### Band gaps of crystals that contain sodium

The band gaps given here for 14 crystals that contain sodium are results of HSE06@PBE calculations run in GPAW. The geometries used here come from an earlier relaxation with PBEsol. The mean atomic mass column is derived from the formula, not from the calculations.

\begin{tabular}{lrr}
\hline
crystal & band gap (eV) & mean atomic mass (u) \\
\hline
NaSnN (P6\_3mc) & 1.7 & 51.90 \\
Na2Mg2CS (P4mm) & 1.4 & 23.11 \\
CsNaS (P4/nmm) & 3.7 & 62.65 \\
Na2BrF (P4/mmm) & 6.1 & 36.22 \\
NaSrSb (P-62m) & 1.7 & 77.46 \\
NaNO3 (R-3c) & 5.2 & 17.00 \\
Na3AgS2 (Ibam) & 3.3 & 40.16 \\
BaNaHfNbO6 (F-43m) & 4.4 & 52.77 \\
NaAuCl4 (P2\_1/c) & 2.7 & 60.29 \\
NaBr (CsCl type) & 4.1 & 51.45 \\
NaBCl4 (Cmcm) & 7.0 & 29.27 \\
Na3AuH4O4 (Cm) & 1.4 & 27.83 \\
K5NaSb2O8 (P2) & 3.5 & 36.87 \\
Na2LiInF6 (Fm-3m) & 7.1 & 28.17 \\
\hline
\end{tabular}

Within this table, the band gap cannot be read from the mean atomic mass. With a mean atomic mass of 27.83 u, Na3AuH4O4 is close to Na2LiInF6 at 28.17 u. The band gap of Na3AuH4O4, 1.4 eV, differs clearly from the 7.1 eV of Na2LiInF6.